None of the numbers below were measured. The Young's modulus, Poisson's ratio and volume per atom of these 10 crystals that contain selenium were calculated with SevenNet-l3i5 in SevenNet 0.13.0. One property here is not a result of the calculations at all: the mean atomic mass follows from the formula alone.

| crystal | structure | Young's modulus (GPa) | Poisson's ratio | volume per atom (Å³) | mean atomic mass (u) |
|---|---|---|---|---|---|
| Zn4SeS3 | P3m1 | 71 | 0.3187 | 21.1 | 54.58 |
| Ga2NiSe2S2 | C2 | 45 | 0.2999 | 22.3 | 60.03 |
| NbSe2F | P4/mmm | 62 | 0.3623 | 26.4 | 67.46 |
| Sn2SeS3 | R-3m | 45 | 0.2695 | 25.4 | 68.76 |
| AlInCu2Se4 | P-3m1 | 36 | 0.3834 | 24.8 | 73.10 |
| Zn3TeSe2 | Imm2 | 52 | 0.3332 | 25.5 | 80.28 |
| AlCdSbSe | R3m | 42 | 0.3362 | 30.0 | 85.03 |
| Zn2SnTeSe2 | P-3m1 | 51 | 0.3443 | 23.4 | 89.17 |
| YBi3Se2O4 | Amm2 | 69 | 0.3423 | 18.9 | 93.78 |
| CdSe | rock salt | 71 | 0.3158 | 23.8 | 95.69 |

Of all the crystals here, AlInCu2Se4 has the highest Poisson's ratio (0.3834) and Sn2SeS3 the lowest (0.2695). Whatever the mean atomic mass, the Poisson's ratio seems to go its own way in this table. Although the mean atomic mass of NbSe2F (67.46 u) is close to that of Sn2SeS3 (68.76 u), the two differ clearly in Poisson's ratio: 0.3623 for NbSe2F, 0.2695 for Sn2SeS3. On average, the Poisson's ratio is 0.2960 for the 3 crystals that contain sulfur and 0.3454 for the others.